## Effective hole mass, formation energy, effective electron mass and band gap for crystals that contain selenium

Using r2SCAN as implemented in GPAW 26.7.0, the effective hole mass, formation energy, effective electron mass and band gap were calculated for 13 crystals that contain selenium. The results are shown below.

```
crystal              hole mass (mₑ)  formation energy (eV/atom)  electron mass (mₑ)  band gap (eV)
Mg2ZnCdSe2S2 (C2/m)           0.485                     -1.0872               0.287           1.11
BiSeI (Pnma)                  0.976                     -0.5670               0.334           1.88
Mg4Cd4Te5Se3 (Pm)             0.439                     -0.9065               0.169           1.65
SnPb5TeSe5 (P3m1)             0.120                     -0.5927               0.148           0.51
Mg2AlAgSe4 (I-42m)            1.622                     -1.1068               0.193           2.36
BeCd2SeS2 (Imm2)              0.379                     -0.8729               0.191           2.03
Zn3HgTe3Se (Cm)               0.224                     -0.5076               0.088           0.79
MgCdHg2Se4 (Pmm2)             0.190                     -0.6886               0.074           0.64
Ge2PbTe2Se (P3m1)             0.251                     -0.2190               0.228           0.82
Ga2AgAsSeS (C222_1)           0.219                     -0.5174               0.094           0.53
ZnCd6Te6Se (Cm)               0.211                     -0.5854               0.092           1.10
Zn2Cd4Se3S3 (P3m1)            0.378                     -0.7970               0.135           1.22
Cd5Te4Se (I-4)                0.211                     -0.5980               0.089           1.09
```

In this set, no crystal has an effective hole mass above that of Mg2AlAgSe4 (1.622 mₑ), and none has one below that of SnPb5TeSe5 (0.120 mₑ). Crystals with a larger band gap mostly have a larger effective hole mass as well. A case that runs against it is ZnCd6Te6Se, whose band gap of 1.10 eV exceeds the 0.79 eV of Zn3HgTe3Se, while its effective hole mass of 0.211 mₑ is smaller than the value for Zn3HgTe3Se, 0.224 mₑ. A mean effective hole mass of 0.243 mₑ is found for the 6 crystals that contain tellurium, and one of 0.607 mₑ for the rest.